Results for selenium vacancies: maximum shift of a host atom, outward shift of the neighbours and gap between filled and empty levels

This report covers 17 selenium vacancies. For each of them I calculated the maximum shift of a host atom, outward shift of the neighbours and gap between filled and empty levels with GFN1-xTB in tblite, and the table gives the values.

```
crystal     crystal structure                                                                                 defect  max. shift of a host atom (Å)  mean outward shift of neighbours (Å)  gap between filled and empty levels (eV)
WSeS                        –                                      Se vacancy (site 3 of 3), sheet, cell of 26 atoms                            0.2                                -0.082                                     1.391
Mo3Se2S4                    –                                                    Se vacancy, sheet, cell of 35 atoms                            0.3                                -0.086                                     0.910
W4Se3S5                  P3m1                                             Se vacancy (site 3 of 3), cell of 35 atoms                            0.2                                -0.125                                     0.795
PtSeS                       –                                                    Se vacancy, sheet, cell of 35 atoms                            0.3                                -0.192                                     0.729
W4Se7S                   P3m1                                             Se vacancy (site 6 of 7), cell of 35 atoms                            0.2                                -0.131                                     0.551
W2Mo2Se5S3                 Pm                                             Se vacancy (site 2 of 5), cell of 23 atoms                            0.2                                -0.111                                     0.523
W3MoSe7S                 P3m1                                             Se vacancy (site 7 of 7), cell of 35 atoms                            0.2                                -0.149                                     0.516
WMoSeS3                  P3m1                                             Se vacancy (next to 3 W), cell of 35 atoms                            0.2                                -0.135                                     0.515
MoSeS                  P6_3mc                 Se vacancy, +1.5% biaxial strain in the (0001) plane, cell of 23 atoms                            0.2                                -0.131                                     0.476
WMoSe4                  P-6m2  Se vacancy (next to 3 Mo), −1.6% biaxial strain in the (0001) plane, cell of 23 atoms                            0.2                                -0.124                                     0.447
W3MoSe4S4                  Pm                                             Se vacancy (site 1 of 4), cell of 23 atoms                            0.2                                -0.114                                     0.433
W3MoSe5S3                P3m1                                             Se vacancy (site 5 of 5), cell of 35 atoms                            0.2                                -0.129                                     0.420
W3MoSe6S2                P3m1                                             Se vacancy (site 3 of 6), cell of 35 atoms                            0.2                                -0.144                                     0.414
Mo4TeSe7                 P3m1                                             Se vacancy (site 3 of 7), cell of 35 atoms                            0.3                                -0.209                                     0.408
W2SeS3                   P3m1                                                           Se vacancy, cell of 23 atoms                            0.1                                -0.072                                     0.316
WMo3Se8                  Pmm2                                             Se vacancy (site 4 of 4), cell of 23 atoms                            0.2                                -0.122                                     0.290
ZrSe2                  P2_1/c                                             Se vacancy (4-fold site), cell of 23 atoms                            0.4                                 0.091                                     0.000
```

Of the crystals in the table, the Se vacancy in WSeS has the largest gap between filled and empty levels (1.391 eV) and the Se vacancy in ZrSe2 the smallest gap between filled and empty levels (0.000 eV). The values of gap between filled and empty levels do not follow the outward shift of the neighbours in any obvious way.